Calculated density, formation energy and mean nearest-neighbour distance for crystals of space group P6_3/mmc that contain tin

The values in this table are density, formation energy and mean nearest-neighbour distance for 11 crystals of space group P6_3/mmc that contain tin, calculated in MACE at the MACE-MPA-0 level. The mean atomic mass column comes from the chemical formula alone, not from the calculations.

| crystal | density (g/cm³) | mean atomic mass (u) | formation energy (eV/atom) | mean nearest-neighbour distance (Å) |
|---|---|---|---|---|
| SrAlSn | 4.498 | 77.8 | -0.45 | 2.9469 |
| SrGaSn | 5.372 | 92.0 | -0.56 | 2.9451 |
| SrSnO3 | 5.381 | 50.9 | -2.08 | 2.2577 |
| SrInSn | 5.681 | 107.0 | -0.52 | 3.0816 |
| LiCuSn | 6.091 | 63.1 | -0.22 | 2.7113 |
| BaSn3 | 6.328 | 123.4 | -0.47 | 3.2259 |
| LiAgSn | 6.451 | 77.8 | -0.24 | 2.8525 |
| MgCu2Sn | 6.682 | 67.5 | -0.09 | 2.5556 |
| LaNiSnH2 | 7.090 | 63.7 | -0.63 | 2.0057 |
| CeNiSn | 8.078 | 105.8 | -0.53 | 2.8173 |
| LiAuSn | 9.097 | 107.5 | -0.44 | 2.8337 |

The highest formation energy in the table belongs to MgCu2Sn (-0.09 eV/atom), and the lowest to SrSnO3 (-2.08 eV/atom). Comparing the density with the formation energy across the table, no obvious trend shows up. In LiCuSn -0.22 eV/atom, LiAgSn -0.24 eV/atom, LiAuSn -0.44 eV/atom, where only one element moves down its group, the formation energy goes down at each step. The mean formation energy is -0.90 eV/atom for the 4 crystals that contain strontium and -0.37 eV/atom for all the others. SrGaSn and SrSnO3 have nearly the same density (5.372 g/cm³ and 5.381 g/cm³), but their formation energies differ clearly, at -0.56 eV/atom and -2.08 eV/atom.